# Computed substitution energy and density of states near the Fermi level across a set of point defects in crystals that contain silicon

This table reports the substitution energy and density of states near the Fermi level of 10 point defects in crystals that contain silicon, calculated with PBE using CP2K.

```
crystal     crystal structure                      defect  substitution energy (eV)  DOS within 0.4 eV of the Fermi level (states/eV per atom)
CoNi3Si8                Pm-3m  Ag-doped, cell of 24 atoms                       3.5                                                      0.273
Hf2TiMoSi4                 Pm  Sn-doped, cell of 32 atoms                       2.4                                                      0.551
Zr3Ti2Si3            P6_3/mcm   W-doped, cell of 32 atoms                       1.6                                                      0.639
PtIrSi2                Pmn2_1  As-doped, cell of 32 atoms                       1.3                                                      0.175
NiSi2                fluorite  In-doped, cell of 24 atoms                       1.2                                                      0.286
LaSi2                I4_1/amd  Lu-doped, cell of 30 atoms                       0.9                                                      0.460
TaSiGe                 P3_212   V-doped, cell of 27 atoms                       0.2                                                      0.336
NiSi                     Pnma  Ga-doped, cell of 32 atoms                       0.2                                                      0.291
Si2GeC                   Pmm2  Ga-doped, cell of 32 atoms                      -0.1                                                      0.183
TaSiC2                    R3m   N-doped, cell of 28 atoms                      -1.1                                                      0.351
```

At the upper end of the range of substitution energy lies Ag-doped CoNi3Si8 with 3.5 eV, and at the lower end N-doped TaSiC2 with -1.1 eV. Within this set, the substitution energy does not follow the density of states near the Fermi level in any obvious way.